Calculated values of density of states near the Fermi level and distance to the site's neighbours for 12 point defects in crystals that contain sulfur are collected in the table. All calculations used PBE and were run in VASP.

| crystal | crystal structure | defect | DOS within 0.4 eV of the Fermi level (states/eV per atom) | mean distance to neighbours (Å) |
|---|---|---|---|---|
| Nb4PC2S | P-6m2 | O-doped, +2.4% biaxial strain in the (0001) plane, cell of 32 atoms | 0.437 | 2.444 |
| ReMoS4 | – | 16.7% Bi, sheet | 0.272 | 2.752 |
| Pt3Bi2S2 | I2_13 | B-doped, cell of 28 atoms | 0.284 | 2.030 |
| CuAsS | Pnma | Co-doped, cell of 24 atoms | 0.186 | 2.249 |
| NbSnS2 | P6_3/mmc | As-doped, cell of 32 atoms | 0.326 | 2.707 |
| Ni3S4 | Fd-3m | 8.33% Ga | 0.603 | 2.409 |
| ReWMo2S8 | – | 25% Nb, sheet | 0.126 | 2.454 |
| Cs2BaHfS4 | P-3m1 | Sc-doped, cell of 32 atoms | 0.634 | 2.664 |
| WSn3S8 | R-3m | 16.7% In | 0.271 | 2.697 |
| Hf2Te3S3 | – | 16.7% Se, sheet | 0.196 | 2.772 |
| ZrWS2 | Pmm2 | 12.5% Se | 0.492 | 2.681 |
| Cs2TiPS | Pmmm | Se-doped, cell of 25 atoms | 0.684 | 2.799 |

Between the distance to the site's neighbours and the density of states near the Fermi level of these crystals there is no clear connection. The density of states near the Fermi level ranges from 0.126 states/eV per atom for ReWMo2S8 with 25% Nb to 0.684 states/eV per atom for Se-doped Cs2TiPS. O-doped Nb4PC2S and ReWMo2S8 with 25% Nb have nearly the same distance to the site's neighbours, 2.444 Å and 2.454 Å, but clearly different values of density of states near the Fermi level, 0.437 states/eV per atom and 0.126 states/eV per atom.